This table presents the defect formation energy and maximum shift of a host atom of 12 point defects in crystals that contain sulfur. The values were computed with PET-MAD-S 1.6+D3(BJ) using UPET 0.3.1.

| crystal | crystal structure | defect | defect formation energy (eV) | max. shift of a host atom (Å) |
|---|---|---|---|---|
| Sn2SeS3 | Imm2 | Li interstitial, cell of 25 atoms | -2.22 | 0.068 |
| WTeS | P-3m1 | Li interstitial, −2.25% biaxial strain in the (0001) plane, cell of 25 atoms | -1.48 | 0.083 |
| Al2SeS | P-6m2 | Se-on-S antisite, cell of 32 atoms | 0.49 | 0.036 |
| ZrHfSnS6 | P3m1 | Sn interstitial, cell of 37 atoms | 0.55 | 2.855 |
| Sb2Te2S | P1 | Te-on-Sb antisite (site 3 of 6), cell of 30 atoms | 0.89 | 0.471 |
| GaS | R-3m | Cu interstitial, cell of 29 atoms | 1.22 | 0.244 |
| Ga2In2Se3S | P3m1 | In interstitial, −0.5% biaxial strain in the (0001) plane, cell of 33 atoms | 1.26 | 0.364 |
| Hg2SeS | P-4m2 | Hg-on-Se antisite, cell of 32 atoms | 1.60 | 0.921 |
| TiSn2Se3S3 | P3m1 | S-on-Sn antisite (site 1 of 2), cell of 36 atoms | 2.67 | 0.096 |
| WMo3Se4S4 | Cm | Se vacancy (site 4 of 4), cell of 23 atoms | 2.92 | 0.060 |
| W2Se3S | Pmn2_1 | S-on-W antisite (next to 6 Se), cell of 24 atoms | 4.45 | 0.157 |
| SrBiS2F | – | F vacancy, sheet, cell of 19 atoms | 5.35 | 0.336 |

The defect formation energy ranges from -2.22 eV for the Li interstitial in Sn2SeS3 to 5.35 eV for the F vacancy in SrBiS2F. Knowing the defect formation energy of a crystal in the table gives little indication of its maximum shift of a host atom.